### Computed band gaps across a set of crystals that contain potassium

This table reports the band gaps of 9 crystals that contain potassium, calculated with LDA using GPAW. Before these calculations, the structures had been relaxed with PBEsol. As for the mean atomic mass, it is fixed by the formula and does not depend on the calculations. With LDA, calculated band gaps are usually smaller than the measured values.

\begin{tabular}{lrr}
\hline
crystal & mean atomic mass (u) & band gap (eV) \\
\hline
KCl (rock salt) & 37.27 & 4.681 \\
RbK5Cl6 (C2/m) & 41.14 & 4.767 \\
K2CaF4 (I4/mmm) & 27.75 & 5.716 \\
KScO2 (R-3m) & 29.01 & 3.533 \\
K2SrCdSb2 (Pmc2\_1) & 86.96 & 0.167 \\
KClO4 (P4\_2/nmc) & 23.09 & 5.399 \\
K2MgF4 (I4/mmm) & 25.50 & 6.361 \\
K4HgP2 (R-3m) & 59.85 & 0.871 \\
K2Hg3Ge2S8 (C2) & 72.11 & 1.327 \\
\hline
\end{tabular}

Crystals with a larger band gap tend to have a lower mean atomic mass. This does not hold for RbK5Cl6 compared with KScO2. With a larger band gap, 4.767 eV versus 3.533 eV, RbK5Cl6 nonetheless has a higher mean atomic mass, 41.14 u versus 29.01 u. A mean band gap of 4.949 eV is found for the 3 entries that contain chlorine, while the remaining entries give 2.996 eV. Across the table, the band gap ranges from 0.167 eV for K2SrCdSb2 to 6.361 eV for K2MgF4.